We used UPET with PET-OMat-S to calculate the surface energy and mean nearest-neighbour distance of 10 films with (010) faces, and the table summarizes what came out.

| crystal | crystal structure | film | surface energy (J/m²) | mean nearest-neighbour distance (Å) |
|---|---|---|---|---|
| Ba2InBi(010) | Amm2 | 10.6 Å | 0.42 | 3.3559 |
| YTlGe(010) | Cmcm | 10.3 Å | 0.90 | 2.9825 |
| Ca2GaSn(010) | Amm2 | 6.8 Å | 0.70 | 2.9517 |
| ScGe(010) | Cmcm | 10.0 Å | 0.91 | 2.7538 |
| GaAu(010) | Pnma | 7.5 Å | 0.68 | 2.6029 |
| CoNiSi2(010) | Pmn2_1 | 15.6 Å | 2.35 | 2.2800 |
| CoPdSi2(010) | P2_1/m | 6.6 Å | 1.69 | 2.2622 |
| Si4GeC(010) | Imm2 | 3.6 Å | 0.92 | 2.0741 |
| UReB4(010) | Cmmm | 4.6 Å | 2.52 | 2.0064 |
| MgZnO2(010) | Cm | 4.9 Å | 1.16 | 1.9198 |

- UReB4(010) stands out with the highest surface energy, 2.52 J/m², whereas the lowest value, 0.42 J/m², is found for Ba2InBi(010).
- The mean nearest-neighbour distance and the surface energy broadly move in opposite directions: a larger mean nearest-neighbour distance usually comes with a lower surface energy.
- YTlGe(010) and GaAu(010) run against this tendency. Although the mean nearest-neighbour distance of YTlGe(010) is larger, 2.9825 Å as against 2.6029 Å, its surface energy (0.90 J/m²) is higher than that of GaAu(010) (0.68 J/m²).